For 8 crystals that contain scandium, the density and volume per atom were calculated with PET-OMAD-S, using UPET. The results are given in the following table. The column for the mean atomic mass was determined by the formula of each compound, not by the calculations.

```
crystal	density (g/cm³)	mean atomic mass (u)	volume per atom (Å³)
Sc2Pt3Si2 (Pbam)	11.01	104	15.8
ScAgSe2 (P-3m1)	6.21	78	20.8
LaScSb (I4/mmm)	6.09	102	27.8
YSc4Ga2InN8 (C222)	5.77	40	11.4
LaSc2N3 (P-3m1)	5.68	45	13.2
ScGaCu2O4 (P312)	5.41	38	11.7
ScTi6V (P-6m2)	4.73	48	16.8
Sc2O3 (R-3c)	3.98	28	11.5
```

Crystals with a higher density generally also had a higher mean atomic mass. A comparison of YSc4Ga2InN8 and ScTi6V gave a contrary result: YSc4Ga2InN8 had a higher density (5.77 g/cm³, against 4.73 g/cm³ for ScTi6V), but its mean atomic mass was lower (40 u, against 48 u). The lower density of ScTi6V despite its heavier atoms followed from their larger volume per atom: 16.8 Å³ for ScTi6V and 11.4 Å³ for YSc4Ga2InN8.